### Table of maximum atomic spin moments for crystals that contain boron

For 8 crystals that contain boron, the maximum atomic spin moments were calculated with MS2, using VASP 6.6.1. The table collects the results. All calculations start from structures that had been relaxed with PBEsol. The mean atomic mass is not a calculated result. It follows directly from the formula.

| crystal | max. spin moment of an atom (μB) | mean atomic mass (u) |
|---|---|---|
| GdB12 (Fm-3m) | 6.80 | 22.1 |
| MnB (Pnma) | 1.98 | 32.9 |
| MnFe2CoB2 (Cm) | 1.94 | 41.2 |
| LuFe2B2C (I4/mmm) | 1.68 | 53.4 |
| FeCoB2 (Pmn2_1) | 1.47 | 34.1 |
| FeMoB (P-62m) | 1.07 | 54.2 |
| FeNiB2 (Imma) | 0.99 | 34.0 |
| Ti5NiPb2B (Amm2) | 0.52 | 80.4 |

The maximum atomic spin moment ranges from 0.52 μB for Ti5NiPb2B to 6.80 μB for GdB12. Crystals with a larger maximum atomic spin moment mostly have a lower mean atomic mass. LuFe2B2C and FeNiB2 go against the tendency. With 1.68 μB against 0.99 μB, the maximum atomic spin moment of LuFe2B2C is larger, while its mean atomic mass, 53.4 u, is higher than that of FeNiB2, 34.0 u. The 5 crystals that contain iron have a mean maximum atomic spin moment of 1.43 μB, the others one of 3.10 μB.